Maximum shift of a host atom and outward shift of the neighbours of selected point defects in crystals that contain chlorine

We report the maximum shift of a host atom and outward shift of the neighbours of 12 point defects in crystals that contain chlorine. All values were obtained from MACE-MPA-0+D3(BJ) calculations performed with MACE.

| crystal | crystal structure | defect | max. shift of a host atom (Å) | mean outward shift of neighbours (Å) |
|---|---|---|---|---|
| Zr2TiSnN4Cl4 | Fmm2 | Ti-on-Zr antisite, cell of 36 atoms | 0.2 | -0.057 |
| CuBiSCl2 | Cmcm | S vacancy, cell of 29 atoms | 1.0 | 0.573 |
| ZrHfN2Cl2 | R3m | Zr vacancy, cell of 23 atoms | 0.2 | 0.148 |
| AgCl | rock salt | Ag vacancy, cell of 31 atoms | 0.1 | 0.067 |
| Cd2I3Cl | R-3m | Cl-on-I antisite, cell of 24 atoms | 0.1 | -0.042 |
| Ta2Br5Cl3 | Cm | Br vacancy (site 2 of 3), cell of 29 atoms | 0.4 | 0.446 |
| LiBiBr2Cl2 | Cmmm | Br-on-Cl antisite, cell of 24 atoms | 0.1 | 0.113 |
| Sc2BiClO4 | P4/mmm | Bi vacancy, cell of 31 atoms | 0.2 | 0.224 |
| ScAlCl6 | R3 | Cl-on-Al antisite, cell of 32 atoms | 0.8 | 0.377 |
| CsMgCl3 | P6_3/mmc | Cs vacancy, cell of 29 atoms | 0.1 | 0.018 |
| CaCl2 | fluorite | Ca vacancy, cell of 23 atoms | 0.1 | 0.052 |
| ZrPCl | P3m1 | Cl vacancy, +2.4% biaxial strain in the (0001) plane, cell of 26 atoms | 0.1 | 0.095 |

Crystals with a larger maximum shift of a host atom tend to have a larger outward shift of the neighbours. One departure from the trend concerns the Ti-on-Zr antisite in Zr2TiSnN4Cl4 and the Br-on-Cl antisite in LiBiBr2Cl2: the maximum shift of a host atom of the Ti-on-Zr antisite in Zr2TiSnN4Cl4 is larger (0.2 Å versus 0.1 Å), yet its outward shift of the neighbours (-0.057 Å) is smaller than that of the Br-on-Cl antisite in LiBiBr2Cl2 (0.113 Å). Averaged over the 3 crystals that contain bismuth, the outward shift of the neighbours is 0.303 Å. The other crystals average 0.123 Å.